## Maximum atomic spin moment and band gap for a set of crystals that contain potassium

The values below are calculated, not measured. They give the maximum atomic spin moment and band gap of 8 crystals that contain potassium, from PBE runs in CP2K.

```
crystal            max. spin moment of an atom (μB)  band gap (eV)
KLaMoO4 (I4mm)                                  1.3          0.000
K2RuBr3Cl3 (R3m)                                1.4          0.000
K2TlRuF6 (Fm-3m)                                1.0          0.000
KCoS2 (C2/c)                                    0.0          0.000
KHf2FeO6 (Amm2)                                 4.1          0.620
KCrSeS (R3m)                                    3.4          1.098
K2MgCrF6 (I4/mmm)                               4.0          1.192
K6CrRhF12 (R-3m)                                3.0          2.011
```

Group the crystals that contain chromium. There are 3 of them, with a mean band gap of 1.434 eV. The others average 0.124 eV. The band gap and the maximum atomic spin moment tend to rise together. A larger band gap usually comes with a larger maximum atomic spin moment. KHf2FeO6 and K6CrRhF12 are a counterexample. With 2.011 eV against 0.620 eV, K6CrRhF12 has the larger band gap. But its maximum atomic spin moment is smaller: 3.0 μB, against 4.1 μB for KHf2FeO6. With PBE, calculated band gaps usually come out smaller than measured band gaps. These calculations do not show whether all of these crystals can be made. Some of them exist only on paper.